**Table of minimum direct gap, layer spacing and electron affinity for sheets that contain chlorine**

Listed below are 7 sheets that contain chlorine with their minimum direct gap, layer spacing and electron affinity, as obtained from r2SCAN+D3(BJ) calculations in GPAW.

```
crystal                   form  minimum direct gap (eV)  layer spacing (Å)  electron affinity (eV)
GaTeCl                2 layers                     2.80               7.26                   4.219
BiClO                 2 layers                     3.67               7.49                   4.646
CdCl2     parallel, Cl over Cl                     4.52               6.52                   3.809
YCl3                  2 layers                     5.36               6.00                   3.312
Mg3ICl5               2 layers                     5.69               6.35                   1.833
CaMg2Cl6              2 layers                     6.08               5.85                   2.455
MgCl2                 2 layers                     6.92               5.86                   1.713
```

The largest layer spacing in the table is found for BiClO (7.49 Å), the smallest for CaMg2Cl6 (5.85 Å). Crystals with a larger minimum direct gap tend to have a smaller layer spacing. Against this tendency, the layer spacing of BiClO (7.49 Å) is larger than that of GaTeCl (7.26 Å), even though the minimum direct gap of BiClO (3.67 eV) is larger than that of GaTeCl (2.80 eV). Of the crystals listed, 3 contain magnesium. Their mean layer spacing is 6.02 Å, against 6.82 Å for the remaining entries.